**Density of states near the Fermi level, change in volume per atom and distance to the site's neighbours of point defects in crystals that contain silicon**

The table below lists the density of states near the Fermi level, change in volume per atom and distance to the site's neighbours of 14 point defects in crystals that contain silicon. All values were calculated with PBE in the unnamed code.

```
crystal      crystal structure                                                               defect  DOS within 0.4 eV of the Fermi level (states/eV per atom)  change in volume (%)  mean distance to neighbours (Å)
Ni2PdPtSi4                  Pm                                           Au-doped, cell of 32 atoms                                                      0.313                   0.8                             2.65
Si2GeSn                   P3m1                                                               25% Ga                                                      0.226                   1.7                             2.52
Ni5Pt3Si8                   Pm                                                               20% Pd                                                      0.299                   2.6                             2.65
Ni3W2Si               P6_3/mmc                                                               25% Nb                                                      1.054                   1.7                             2.81
NiPtSiGe                    Pm                                           Zn-doped, cell of 32 atoms                                                      0.357                   0.3                             2.68
CoNi3Si8                  Cmmm                                           Fe-doped, cell of 24 atoms                                                      0.219                  -0.7                             2.31
ZrSi2                     Cmcm  Ga-doped, +1.2% biaxial strain in the (001) plane, cell of 30 atoms                                                      0.228                   0.2                             2.76
Si2GeSnC2                 P3m1                                                             11.1% Ga                                                      0.126                   0.0                             2.30
SiGe                      Iba2                                           Sn-doped, cell of 32 atoms                                                      0.159                   1.5                             2.63
Co3NiSi8                I4/mmm                                           Fe-doped, cell of 48 atoms                                                      0.326                  -0.1                             2.31
Si3Ge3Sn2C2                 Cm                                           Ga-doped, cell of 30 atoms                                                      0.114                  -2.0                             2.09
Pd4Pt2Si2Ge               Amm2                                           Zn-doped, cell of 36 atoms                                                      0.185                  -0.6                             2.62
Co3PtSi3Ge                  R3                                                             8.33% Ga                                                      0.458                   2.6                             2.71
PdSi                      Pnma                                            C-doped, cell of 32 atoms                                                      0.303                   0.9                             2.62
```

In this table, a larger distance to the site's neighbours mostly comes with a higher density of states near the Fermi level. We should read this as a tendency, since not every pair of crystals follows it. We can see an exception when we compare Sn-doped SiGe with Fe-doped Co3NiSi8. Sn-doped SiGe has the larger distance to the site's neighbours (2.63 Å against 2.31 Å), and yet its density of states near the Fermi level of 0.159 states/eV per atom is lower than the 0.326 states/eV per atom of Fe-doped Co3NiSi8. The distance to the site's neighbours spans a range from 2.09 Å for Ga-doped Si3Ge3Sn2C2 up to 2.81 Å for Ni3W2Si with 25% Nb. These are the smallest and largest values in the table. If we pick out the 3 crystals that contain tin, their mean distance to the site's neighbours comes to 2.30 Å. The others have a mean distance to the site's neighbours of 2.61 Å.